This table gives calculated band gaps of 16 crystals of space group Imm2 that contain oxygen. The calculations were done with LAK in VASP. The geometries come from a prior relaxation with r2SCAN. Mean atomic masses are taken from the formulas, not from the calculations.

```json
[
  {"crystal": "NaNO2", "mean atomic mass (u)": 17, "band gap (eV)": 2.9},
  {"crystal": "NaTi2O4", "mean atomic mass (u)": 26, "band gap (eV)": 0.0},
  {"crystal": "Mg2Zn3O5", "mean atomic mass (u)": 32, "band gap (eV)": 2.1},
  {"crystal": "MgSc2SnO6", "mean atomic mass (u)": 33, "band gap (eV)": 2.3},
  {"crystal": "NaLaTi2O6", "mean atomic mass (u)": 35, "band gap (eV)": 2.7},
  {"crystal": "MgSc2HfO6", "mean atomic mass (u)": 39, "band gap (eV)": 3.7},
  {"crystal": "Nb2VSnO8", "mean atomic mass (u)": 40, "band gap (eV)": 0.0},
  {"crystal": "MgSc2PbO6", "mean atomic mass (u)": 42, "band gap (eV)": 1.0},
  {"crystal": "NaLaZr2O6", "mean atomic mass (u)": 44, "band gap (eV)": 4.4},
  {"crystal": "CrW2MoO12", "mean atomic mass (u)": 44, "band gap (eV)": 0.4},
  {"crystal": "KLaRu2O6", "mean atomic mass (u)": 48, "band gap (eV)": 0.0},
  {"crystal": "Zn3Sn2O5", "mean atomic mass (u)": 51, "band gap (eV)": 1.9},
  {"crystal": "HfTiTaO6", "mean atomic mass (u)": 56, "band gap (eV)": 0.2},
  {"crystal": "HfTaSnO6", "mean atomic mass (u)": 64, "band gap (eV)": 0.0},
  {"crystal": "Ba3In2S3O3", "mean atomic mass (u)": 71, "band gap (eV)": 1.2},
  {"crystal": "CdWPb2O6", "mean atomic mass (u)": 81, "band gap (eV)": 3.4}
]
```

No consistent trend connects the mean atomic masses to the band gaps in this set.